The table gives minimum direct gap and effective electron mass of 6 crystals that contain antimony. These are calculated values, obtained with r2SCAN+D3(BJ) in GPAW. Before these calculations, the structures were relaxed with PBEsol. The calculations do not give the mean atomic mass. The formula fixes it.

| crystal | mean atomic mass (u) | minimum direct gap (eV) | electron mass (mₑ) |
|---|---|---|---|
| Al2Ga2SbAs3 (Amm2) | 67.49 | 0.7 | 0.15 |
| Ga6SbAs3P2 (Cm) | 68.90 | 0.7 | 0.09 |
| Al6SbAs3P2 (Cm) | 47.53 | 1.4 | 0.33 |
| AlGa3Sb2As2 (Pmm2) | 78.69 | 0.5 | 0.14 |
| Al2SbAs (P3m1) | 62.66 | 0.8 | 0.14 |
| CaBe2Sb2 (P-3m1) | 60.32 | 1.3 | 0.33 |

The 3 crystals that contain gallium have a mean effective electron mass of 0.13 mₑ. The others average 0.27 mₑ. Crystals with a larger effective electron mass mostly have a lower mean atomic mass. Compare Al2Ga2SbAs3 and Al2SbAs. Effective electron mass: 0.15 mₑ and 0.14 mₑ. Mean atomic mass: 67.49 u and 62.66 u. So Al2Ga2SbAs3 has the larger effective electron mass but the higher mean atomic mass.